### Calculated mean nearest-neighbour distance and density of crystals that contain germanium

With LDA in the unnamed plane-wave code, the mean nearest-neighbour distance and density were calculated for 11 crystals that contain germanium. The table collects the results. No calculation is needed for the mean atomic mass, which follows from the formula alone. Usually, LDA places volumes a little below measured values, and densities a little above.

| crystal | mean nearest-neighbour distance (Å) | mean atomic mass (u) | density (g/cm³) |
|---|---|---|---|
| Si4GeC3 (P-43m) | 1.9767 | 27.63 | 3.7 |
| Si4Ge2C (Cm) | 2.1097 | 38.52 | 3.7 |
| GeC (zinc blende) | 1.9612 | 42.32 | 6.1 |
| TiGe (zinc blende) | 2.4664 | 60.25 | 4.3 |
| Hf3GeO8 (P-4m2) | 1.9890 | 61.34 | 9.8 |
| SiGe3 (P3m1) | 2.3954 | 61.49 | 4.8 |
| Ba3GeO5 (I4/mcm) | 2.1574 | 62.73 | 6.4 |
| Ge7Sn (P3m1) | 2.4604 | 78.39 | 5.5 |
| Mo5Ge3 (I4/mcm) | 2.5273 | 87.20 | 10.0 |
| BaGe2Sn (Cmcm) | 2.8705 | 100.33 | 6.5 |
| Pt2SiGe (Cm) | 2.4270 | 122.72 | 13.4 |

For Hf3GeO8 the mean atomic mass is 61.34 u, for SiGe3 it is 61.49 u, almost the same. The density differs clearly, with 9.8 g/cm³ for Hf3GeO8 and 4.8 g/cm³ for SiGe3. Crystals with a higher mean atomic mass mostly have a higher density as well, though the rule does not hold for every pair.

Not every pair follows this. Ge7Sn has a higher mean atomic mass than Hf3GeO8, 78.39 u against 61.34 u, yet its density is lower: 5.5 g/cm³ against 9.8 g/cm³. More room per atom makes Ge7Sn less dense than Hf3GeO8, despite its heavier atoms. The volume per atom is 23.6 Å³ for Ge7Sn and 10.4 Å³ for Hf3GeO8. Likewise, SiGe3 has a higher mean atomic mass than GeC (61.49 u and 42.32 u, respectively), while its density is lower than that of GeC (4.8 g/cm³ against 6.1 g/cm³). The lower density of SiGe3, despite heavier atoms than in GeC, comes from the space each atom occupies. In SiGe3 this is 21.4 Å³, against 11.6 Å³ in GeC. For the crystals that contain carbon, 3 in number, the mean density is 4.5 g/cm³. The rest come to 7.6 g/cm³.